### Calculated defect formation energy and gap between filled and empty levels of tellurium vacancies in crystals that contain sulfur

We report the defect formation energy and gap between filled and empty levels of 10 tellurium vacancies in crystals that contain sulfur, calculated at the PBEsol level with Quantum ESPRESSO.

```
crystal       crystal structure                                             defect  defect formation energy (eV)  gap between filled and empty levels (eV)
Mg3ZnTe2S2                 Cmm2                       Te vacancy, cell of 31 atoms                           2.9                                     1.496
Zn2TeS                      R3m                       Te vacancy, cell of 27 atoms                           1.8                                     0.931
Cd4Te2SeS                    Pm         Te vacancy (site 1 of 2), cell of 31 atoms                           1.8                                     0.600
Mg2Zn4Te3S3                P3m1         Te vacancy (site 3 of 3), cell of 35 atoms                           2.9                                     0.556
Na4Ag4Te2SeS               I4mm                       Te vacancy, cell of 23 atoms                           1.9                                     0.525
Sb2TeSeS                      –  Te vacancy (6-fold site), sheet, cell of 19 atoms                           1.5                                     0.434
Mg6Te4SeS                  C2/m         Te vacancy (site 2 of 2), cell of 35 atoms                           2.8                                     0.392
Ge3Te2S                      Cm         Te vacancy (site 2 of 2), cell of 23 atoms                           2.1                                     0.378
Zn3Te2S                    P3m1         Te vacancy (site 2 of 4), cell of 35 atoms                           2.9                                     0.216
Ge5Te3S2                     Cm         Te vacancy (site 1 of 3), cell of 29 atoms                           2.2                                     0.097
```

Among these crystals, the Te vacancy in Mg3ZnTe2S2 has the largest gap between filled and empty levels (1.496 eV) and the Te vacancy in Ge5Te3S2 the smallest (0.097 eV). We find no clear connection between the defect formation energy and the gap between filled and empty levels in this set. The defects are neutral, and their energies refer to atoms exchanged with the pure elements.